For 10 elemental crystals, we calculated the volume per atom, elastic constant C44, Poisson's ratio and transverse speed of sound with WC, running GPAW 26.7.0. Here is what came out.

```
crystal       volume per atom (Å³)  C44 (GPa)  Poisson's ratio  transverse speed of sound (km/s)
Nb (bcc)                     17.52       15.6             0.43                             1.772
Ta (bcc)                     17.80       78.7             0.35                             2.033
Mo (bcc)                     15.39      106.6             0.30                             3.470
W (bcc)                      15.78      149.6             0.29                             2.836
Sn (diamond)                 34.79       27.6             0.28                             1.962
Rh (fcc)                     13.72      199.4             0.26                             3.644
Ir (fcc)                     14.14      278.0             0.24                             3.237
Si (diamond)                 20.10       73.6             0.23                             5.149
Ge (diamond)                 23.01       56.1             0.22                             2.966
C (diamond)                   5.62      573.1             0.08                            12.193
```

As a rough rule here, the larger the volume per atom, the lower the elastic constant C44. Si and Nb go against this. The volume per atom of Si is larger (20.10 Å³ versus 17.52 Å³), but its elastic constant C44, 73.6 GPa, is higher than the 15.6 GPa of Nb. Sn comes out on top for volume per atom with 34.79 Å³, while C sits at the bottom with 5.62 Å³.